# Densities of states near the Fermi level: crystals that contain palladium

We calculated the densities of states near the Fermi level of 16 crystals that contain palladium with LDA (VWN), using FLEUR MaX-R8.1. The table collects the results. The geometries come from an earlier relaxation with PBEsol, not from the method used for the values. The mean atomic mass is read off the formula. It is not an output of the calculations.

| crystal | DOS within 0.2 eV of the Fermi level (states/eV per atom) | mean atomic mass (u) |
|---|---|---|
| MnCo2Ni4Pd (P-4m2) | 1.5 | 64 |
| Mn2Co2Ni3Pd (Pmm2) | 1.4 | 64 |
| FePdPt2 (P4/mmm) | 1.2 | 138 |
| Co3Pd (R-3m) | 1.1 | 71 |
| LaCdPd (P-62m) | 0.7 | 119 |
| InNi3PdBi (P3m1) | 0.6 | 101 |
| MnPd (CsCl type) | 0.6 | 81 |
| Sc2Pd2Pb (P4/mbm) | 0.6 | 102 |
| Y2Pd2Pb (P4/mbm) | 0.6 | 120 |
| Pd2SiGe (P4/mmm) | 0.5 | 78 |
| LiPd2Ge (Heusler) | 0.4 | 73 |
| BaPd2Sb2 (P4/mmm) | 0.4 | 119 |
| NiPd2RuSi4 (Pm) | 0.3 | 61 |
| LiIn2Pd (Heusler) | 0.3 | 86 |
| Pd3IrSi3Ge (Pm) | 0.2 | 84 |
| Ni2Pd3PtSi3 (Amm2) | 0.2 | 80 |

In this table the mean atomic mass and the density of states near the Fermi level show no clear relation. Split the table: 3 crystals contain cobalt. Their mean density of states near the Fermi level is 1.3 states/eV per atom, against 0.5 states/eV per atom for the rest. Not all of these crystals are necessarily makeable, and the calculations do not show which are. Some exist only on paper.